Transverse speed of sound, density and shear modulus of crystals that contain rhodium

Calculated values (r2SCAN, the unnamed code) of the transverse speed of sound, density and shear modulus for 11 crystals that contain rhodium follow.

| crystal | structure | transverse speed of sound (km/s) | density (g/cm³) | shear modulus (GPa) |
|---|---|---|---|---|
| Al4RhRu3 | Im-3m | 3.815 | 8.06 | 117.3 |
| MgRh2O4 | spinel | 3.033 | 6.26 | 57.5 |
| Al6Co2RhRu3 | Cmmm | 4.086 | 7.49 | 125.1 |
| Al2CuRh | P3m1 | 2.902 | 6.55 | 55.2 |
| TiNbRhMo | F-43m | 3.235 | 9.00 | 94.2 |
| Al2CuRh | P4/mmm | 3.355 | 6.99 | 78.7 |
| Al2RhOs | Heusler | 3.562 | 10.82 | 137.3 |
| Al2FeRh | Heusler | 4.250 | 7.12 | 128.7 |
| GaRh5P | P4/mmm | 2.892 | 10.48 | 87.7 |
| Cu2PtRh | I4/mmm | 2.058 | 13.45 | 57.0 |
| AlRh | P3m1 | 3.028 | 7.51 | 68.9 |

Where the shear modulus is higher, the transverse speed of sound is mostly higher too. GaRh5P goes against this: its shear modulus is higher than that of MgRh2O4 (87.7 GPa against 57.5 GPa), yet its transverse speed of sound is lower (2.892 km/s against 3.033 km/s). MgRh2O4 and Cu2PtRh have nearly the same shear modulus (57.5 GPa and 57.0 GPa) but clearly different transverse speed of sound (3.033 km/s and 2.058 km/s).